Comparing volume per atom and band gap among crystals that contain lithium

The table below lists the calculated volume per atom and band gap of 13 crystals that contain lithium, obtained with PBEsol in Quantum ESPRESSO. Unlike the other columns, the mean atomic mass comes from the formula alone rather than from the calculations.

```
crystal,structure,volume per atom (Å³),mean atomic mass (u),band gap (eV)
LiZnPtSn,F-43m,15.6,96.5,0.0
CsLiBi2O6,R3,14.9,65.4,0.0
BaLiP,P-62m,24.9,58.4,0.7
Na3LiBr4,Pm-3m,24.7,49.4,4.2
LiLaF4,P-6m2,12.1,37.0,5.3
LiSc3,Immm,21.8,35.5,0.0
LiMnRhO4,Imma,10.1,32.7,0.3
LiAgSi2B2,P-3m1,13.1,32.1,0.0
LiHSe,Pmc2_1,17.7,29.0,2.5
Li8PtO6,R-3,8.4,23.1,2.2
NaLiS,P4/nmm,17.2,20.7,3.1
CaLi2,I4/mmm,27.1,18.0,0.0
LiBC,P6_3/mmc,7.5,9.9,0.8
```

For these crystals, the band gap and the mean atomic mass appear to vary independently of each other.